### Films with (110) faces that contain rhodium and their work function, density of states near the Fermi level, surface energy and mean nearest-neighbour distance

The table below covers 6 films with (110) faces that contain rhodium. The work function, density of states near the Fermi level, surface energy and mean nearest-neighbour distance in it were calculated with PBEsol, using the unnamed code.

| crystal | crystal structure | film | work function (eV) | DOS within 0.2 eV of the Fermi level (states/eV per atom) | surface energy (J/m²) | mean nearest-neighbour distance (Å) |
|---|---|---|---|---|---|---|
| Pt5Rh(110) | P4/mmm | 5.8 Å | 5.7 | 1.785 | 2.339 | 2.6913 |
| VRh8(110) | I4/mmm | 11.3 Å | 5.0 | 1.336 | 2.684 | 2.5915 |
| Al2RhRu(110) | P4/mmm | 4.2 Å | 4.8 | 1.005 | 2.556 | 2.5438 |
| MnRhSb(110) | half-Heusler | 10.6 Å | 4.5 | 0.675 | 1.426 | 2.5533 |
| Al2RhOs(110) | Heusler | 8.4 Å | 4.9 | 0.591 | 2.588 | 2.5485 |
| TaAl5Rh4(110) | P4/mmm | 8.3 Å | 4.7 | 0.476 | 2.129 | 2.5324 |

- Among these crystals, Pt5Rh(110) has the highest density of states near the Fermi level, 1.785 states/eV per atom, while TaAl5Rh4(110) has the lowest, 0.476 states/eV per atom.
- If you sort by mean nearest-neighbour distance, you'll see that the density of states near the Fermi level mostly goes up along with it, so a larger mean nearest-neighbour distance tends to come with a higher density of states near the Fermi level.
- Not every crystal fits, though. MnRhSb(110) has a mean nearest-neighbour distance of 2.5533 Å against 2.5438 Å for Al2RhRu(110), but its density of states near the Fermi level, at 0.675 states/eV per atom, is lower than the 1.005 states/eV per atom of Al2RhRu(110).
- Take the 3 crystals that contain aluminium. Their mean density of states near the Fermi level is 0.691 states/eV per atom. For the remaining crystals it's 1.265 states/eV per atom.